Mean nearest-neighbour distance and band gap for crystals of three elements

Below are the mean nearest-neighbour distance and band gap of 8 crystals of three elements. These were computed, not measured. We used WC as run in GPAW. We did not calculate the mean atomic mass. We read it off the chemical formula.

| crystal | structure | mean nearest-neighbour distance (Å) | mean atomic mass (u) | band gap (eV) |
|---|---|---|---|---|
| GaAlSb2 | P3m1 | 2.6527 | 85.1 | 0.2 |
| V2RuMo | Heusler | 2.6057 | 74.7 | 0.0 |
| TiNbGe4 | F222 | 2.6259 | 71.9 | 0.0 |
| Be2CdGe2 | P4/nmm | 2.4620 | 55.1 | 0.0 |
| Li3ICl2 | I4/mmm | 2.5120 | 36.4 | 4.4 |
| ZnAl2S4 | spinel | 2.3433 | 35.4 | 2.4 |
| BSbO4 | I-4 | 1.5418 | 32.8 | 2.9 |
| GaBN2 | P3m1 | 1.6574 | 27.1 | 3.0 |

A larger band gap generally went with a lower mean atomic mass. This was a tendency, not a strict rule. An exception appeared with GaAlSb2. Its band gap of 0.2 eV exceeded the 0.0 eV of TiNbGe4. Its mean atomic mass of 85.1 u was nonetheless higher than that of TiNbGe4, which was 71.9 u. Likewise, Li3ICl2 did not follow the pattern when set against BSbO4. Its band gap was larger: 4.4 eV compared with 2.9 eV. Its mean atomic mass was nevertheless higher: 36.4 u compared with 32.8 u.